# Computed values: maximum atomic spin moments of crystals that contain palladium

VASP 6.6.1 was used with r2SCAN to calculate the maximum atomic spin moments of 8 crystals that contain palladium. The table gives the results. Before these calculations, the structures had been relaxed with PBE. The column of mean atomic mass is not output of the calculations. It is taken from the formula.

```
crystal         structure  mean atomic mass (u)  max. spin moment of an atom (μB)
CePdBi       half-Heusler                151.84                             0.972
Co2Pd           CdI2 type                 74.76                             1.986
CoPdPt               P3m1                120.14                             2.191
CrPdO2               R-3m                 47.60                             2.861
Fe2CoPd              P2/m                 69.26                             3.035
FeCoNiPd             P31m                 69.97                             3.218
MnCo2Pd              P4mm                 69.81                             3.688
Mn2Fe2Ni3Pd          Pmmm                 63.01                             3.768
```

For Mn2Fe2Ni3Pd, the maximum atomic spin moment is 3.768 μB. No other crystal here reaches that. At the other end stands CePdBi, with 0.972 μB. Where the maximum atomic spin moment is larger, the mean atomic mass is mostly lower.

MnCo2Pd and CrPdO2 break the tendency. With 3.688 μB, the maximum atomic spin moment of MnCo2Pd is larger than the 2.861 μB of CrPdO2. Its mean atomic mass, 69.81 u, is higher than the 47.60 u of CrPdO2. Of the crystals listed, 3 contain iron. Their maximum atomic spin moment averages 3.340 μB, against 2.340 μB for the others.